Here are 12 crystals with the cubic perovskite structure with their elastic constant C44, elastic constant C12 and lattice parameter a. The values were calculated with PBEsol, using the unnamed plane-wave code.

| crystal | C44 (GPa) | C12 (GPa) | a (Å) |
|---|---|---|---|
| SrGeO3 | 148.6 | 111.63 | 3.804 |
| ScAlO3 | 129.8 | 112.82 | 3.608 |
| VAlO3 | 93.3 | 108.54 | 3.587 |
| RbMgF3 | 49.2 | 44.39 | 4.062 |
| RbZnF3 | 38.9 | 54.76 | 4.106 |
| KPdF3 | 11.8 | 51.44 | 4.226 |
| CsSnF3 | 11.7 | 26.24 | 4.715 |
| NbPbO3 | 10.1 | 119.52 | 4.039 |
| PaBaO3 | 5.7 | 72.03 | 4.440 |
| CsSnCl3 | 5.4 | 9.53 | 5.526 |
| CsSnBr3 | 4.7 | 7.37 | 5.753 |
| CsSnI3 | 4.2 | 4.75 | 6.119 |

The elastic constant C12 is highest for NbPbO3 (119.52 GPa) and lowest for CsSnI3 (4.75 GPa). On the whole, the elastic constant C12 goes down as the lattice parameter a goes up: where the lattice parameter a is larger, the elastic constant C12 is mostly lower.

The tendency does not hold for NbPbO3 and VAlO3. Although NbPbO3 has a larger lattice parameter a (4.039 Å against 3.587 Å), its elastic constant C12 (119.52 GPa) is higher than that of VAlO3 (108.54 GPa). Take CsSnF3 26.24 GPa, CsSnCl3 9.53 GPa, CsSnBr3 7.37 GPa, CsSnI3 4.75 GPa. Only one element is replaced each time, by the next one down the same group, and the elastic constant C12 goes down at each step. A similar lattice parameter a does not guarantee a similar elastic constant C12. RbZnF3 and NbPbO3 sit at 4.106 Å and 4.039 Å, yet their elastic constant C12 values are 54.76 GPa and 119.52 GPa. Averaged over the 5 crystals that contain oxygen, the elastic constant C12 is 104.91 GPa. For the remaining crystals the mean is 28.35 GPa.